Table of calculated surface energy and mean nearest-neighbour distance: films that contain fluorine

We calculate the surface energy and mean nearest-neighbour distance of 11 films that contain fluorine with PET-MAD-S 1.6, using UPET 0.3.1, and collect the values in the table below.

```
crystal          crystal structure    film  surface energy (J/m²)  mean nearest-neighbour distance (Å)
MgF2(100)                   rutile  13.9 Å                    0.9                                 1.96
CsKSiF6(110)                 F-43m   9.1 Å                    0.2                                 1.96
K2GeF6(10-10)                P-3m1  19.5 Å                    0.3                                 2.02
Rb2AgPdF6(100)              I4/mmm   6.1 Å                    0.4                                 2.18
Ca2SF2(10-11)                P-3m1   9.0 Å                    1.3                                 2.31
Cd3Br4F2(100)               I4/mmm  15.8 Å                    0.1                                 2.43
BaSrF4(100)                 Pmn2_1   8.0 Å                    0.6                                 2.44
LuYSe2F2(11-20)               R-3m   8.1 Å                    0.8                                 2.44
PbBrF(100)                  P4/nmm  10.4 Å                    0.3                                 2.61
BaCdAsF(100)                P4/nmm  13.1 Å                    0.7                                 2.64
BaClF(100)                  P4/nmm   4.4 Å                    0.4                                 2.71
```

In this table, the surface energy and the mean nearest-neighbour distance show no clear relation.